Point defects in crystals that contain nitrogen: density of states near the Fermi level and substitution energy

The following table brings together 15 point defects in crystals that contain nitrogen, with density of states near the Fermi level and substitution energy for each, as calculated with PBE in the program VASP.

| crystal | crystal structure | defect | DOS within 0.4 eV of the Fermi level (states/eV per atom) | substitution energy (eV) |
|---|---|---|---|---|
| WN | WC type | Mo-doped, cell of 36 atoms | 0.5 | −0.64 |
| Ta2AlMoN2 | P4mm | S-doped, cell of 24 atoms | 0.5 | 2.20 |
| HfTi4N5 | C2/m | O-doped, cell of 30 atoms | 0.4 | −1.61 |
| Zr2AlN | P6_3/mmc | B-doped, cell of 32 atoms | 0.4 | 2.25 |
| Hf2TiN3 | I4/mmm | Zr-doped, cell of 30 atoms | 0.4 | 0.09 |
| NbMoCN | P3m1 | Sb-doped, cell of 36 atoms | 0.3 | 5.36 |
| ZrN | rock salt | F-doped, cell of 32 atoms | 0.3 | 0.15 |
| NbMo3C2N2 | P3m1 | O-doped, +1.2% biaxial strain in the (0001) plane, cell of 32 atoms | 0.3 | −0.90 |
| NbMoN2 | P6_3/mmc | Pb-doped, cell of 32 atoms | 0.3 | 5.43 |
| NbWCN | P3m1 | Mo-doped, cell of 36 atoms | 0.3 | −0.20 |
| TaNbN2 | Pmma | Pb-doped, cell of 32 atoms | 0.2 | 6.35 |
| AlGa3As2N2 | P3m1 | Mg-doped, cell of 32 atoms | 0.2 | 0.74 |
| NbN | WC type | O-doped, +1.5% biaxial strain in the (0001) plane, cell of 36 atoms | 0.1 | −1.11 |
| AlB4PN4 | R3m | Zn-doped, cell of 40 atoms | 0.1 | 3.63 |
| YSc2N3 | P-3m1 | O-doped, cell of 36 atoms | 0.1 | −3.22 |

Knowing the density of states near the Fermi level of a crystal here says little about its substitution energy, as the two do not follow each other in any clear way. O-doped YSc2N3 has the lowest substitution energy in the table (−3.22 eV), and Pb-doped TaNbN2 the highest (6.35 eV).

These are neutral defects, and their energies are measured against the pure elements with which atoms are exchanged.